A table of ionisation energy, electron affinity and minimum direct gap for films with (010) faces

The table gives calculated ionisation energy, electron affinity and minimum direct gap for 7 films with (010) faces. The calculations were done in GPAW at the PBE level. For the crystal structures we relied on a previous relaxation done with PBEsol.

| crystal | crystal structure | film | ionisation energy (eV) | electron affinity (eV) | minimum direct gap (eV) |
|---|---|---|---|---|---|
| Mg2Zn2Te3S(010) | Cm | 10.6 Å | 5.495 | 3.39 | 2.108 |
| ZrS2(010) | P2_1/c | 9.5 Å | 4.117 | 3.33 | 1.081 |
| GaAlN2(010) | Pmc2_1 | 5.4 Å | 5.770 | 3.41 | 2.564 |
| Al2GaP3(010) | Imm2 | 17.4 Å | 5.455 | 4.29 | 1.664 |
| Sc2Al4Ga3N9(010) | – | 14 Å, Sc at the surface | 3.368 | 1.95 | 1.500 |
| V2SeO4(010) | – | 12 Å, Se at the surface | 6.001 | 5.25 | 1.050 |
| ZnCdF4(010) | Cmmm | 14.0 Å | 8.018 | 5.34 | 2.678 |

When we compare the ionisation energy with the electron affinity, we see that a higher ionisation energy usually comes with a larger electron affinity. One case that goes against this is Mg2Zn2Te3S(010) compared with Al2GaP3(010). With an ionisation energy of 5.495 eV against 5.455 eV, Mg2Zn2Te3S(010) has the higher ionisation energy, but its electron affinity of 3.39 eV is smaller than the 4.29 eV of Al2GaP3(010). ZnCdF4(010) comes out with the highest ionisation energy in the table, 8.018 eV, while Sc2Al4Ga3N9(010) has the lowest, 3.368 eV.